## Shear modulus, volume per atom, formation energy and elastic constant C44 computed for crystals of space group P3m1 that contain nitrogen

The table below lists the shear modulus, volume per atom, formation energy and elastic constant C44 of 10 crystals of space group P3m1 that contain nitrogen, calculated with PET-MAD-S 1.6 in UPET.

| crystal | shear modulus (GPa) | volume per atom (Å³) | formation energy (eV/atom) | C44 (GPa) |
|---|---|---|---|---|
| Ta2VCN2 | 211.03 | 10.300 | −1.05 | 174.6 |
| HfNb2Mo3N6 | 185.02 | 10.602 | −0.88 | 247.3 |
| GaAlN2 | 117.96 | 10.904 | −1.16 | 103.0 |
| ScGa5N6 | 82.44 | 11.869 | −0.85 | 57.6 |
| AlGaIn2N4 | 76.77 | 13.165 | −0.54 | 62.7 |
| Y2ScAlGa4N8 | 34.51 | 13.237 | −1.06 | 9.0 |
| AlGa5P2N4 | 70.87 | 13.833 | −0.50 | 67.3 |
| ScAlIn2N4 | 59.97 | 13.981 | −0.87 | 54.8 |
| Y3Al2InN6 | 46.68 | 15.060 | −1.26 | 42.9 |
| GaIn2Sb2N | 21.78 | 25.851 | 0.10 | 22.8 |

Crystals with a higher shear modulus tend to have a higher elastic constant C44 as well. Not all crystals follow this pattern. The shear modulus is higher for ScGa5N6 (82.44 GPa) than for AlGa5P2N4 (70.87 GPa), whereas the elastic constant C44 of ScGa5N6 (57.6 GPa) is lower than that of AlGa5P2N4 (67.3 GPa). For the 6 crystals that contain gallium, the mean elastic constant C44 amounts to 53.7 GPa. The remaining crystals average 129.9 GPa. Among the crystals considered, HfNb2Mo3N6 has the highest elastic constant C44 (247.3 GPa) and Y2ScAlGa4N8 the lowest (9.0 GPa).